# Table of mean nearest-neighbour distance, minimum direct gap and density for crystals that contain zinc

The following table covers 6 crystals that contain zinc. Their mean nearest-neighbour distance, minimum direct gap and density are not measured values but results of MS-B86bl calculations that I carried out with VASP 6.6.1.

| crystal | structure | mean nearest-neighbour distance (Å) | minimum direct gap (eV) | density (g/cm³) |
|---|---|---|---|---|
| Zn3Te2Se | Imm2 | 2.54 | 1.255 | 5.5 |
| ZnO | P4_2/mnm | 1.97 | 0.891 | 5.3 |
| TiZnO3 | R-3 | 1.93 | 3.325 | 5.0 |
| ZnTe | zinc blende | 2.66 | 1.352 | 5.5 |
| MgZn2O3 | P3m1 | 1.99 | 1.389 | 4.6 |
| ZnHgSeS | P3m1 | 2.44 | 0.443 | 6.3 |

Among these crystals, the minimum direct gap reaches its maximum of 3.325 eV for TiZnO3 and its minimum of 0.443 eV for ZnHgSeS. Crystals with a larger minimum direct gap mostly have a lower density. ZnTe does not fit this tendency: its minimum direct gap is larger than that of ZnO (1.352 eV against 0.891 eV), yet its density is higher (5.5 g/cm³ against 5.3 g/cm³). The mean minimum direct gap is 1.868 eV for the 3 crystals that contain oxygen and 1.017 eV for the others.